### Results for crystals that contain nitrogen: density and mean nearest-neighbour distance

Calculations with SevenNet-0, performed in SevenNet, provide the density and mean nearest-neighbour distance of the 12 crystals that contain nitrogen tabulated below.

| crystal | density (g/cm³) | mean nearest-neighbour distance (Å) |
|---|---|---|
| Zr3InN4 (Pm-3m) | 7.4 | 2.3143 |
| NaTaN2 (R-3m) | 7.9 | 2.2219 |
| Ga2AsN (P-4m2) | 5.4 | 2.1650 |
| Ga3SbN2 (P3m1) | 5.9 | 2.1490 |
| AlIn3N4 (R3m) | 6.0 | 2.0763 |
| Fe4N (Pm-3m) | 7.9 | 1.9969 |
| Sc3Ge2N3O4 (I-4m2) | 4.9 | 1.9757 |
| Al2InN3 (Cmc2_1) | 4.8 | 1.9511 |
| Cu2NF (P-4m2) | 5.6 | 1.9471 |
| Sc3BN4 (P3m1) | 3.3 | 1.9059 |
| Zn3Al2Ge3N8 (Cmm2) | 5.1 | 1.8811 |
| Sc2GaBN4 (Pm) | 4.5 | 1.8048 |

A comparison of group means shows that the 3 crystals that contain scandium average 4.2 g/cm³ in density, and the others 6.2 g/cm³. In general, the mean nearest-neighbour distance is larger where the density is higher. The trend does not hold for all pairs. The density of Fe4N is higher than that of Ga2AsN (7.9 g/cm³ against 5.4 g/cm³), but its mean nearest-neighbour distance is smaller (1.9969 Å against 2.1650 Å).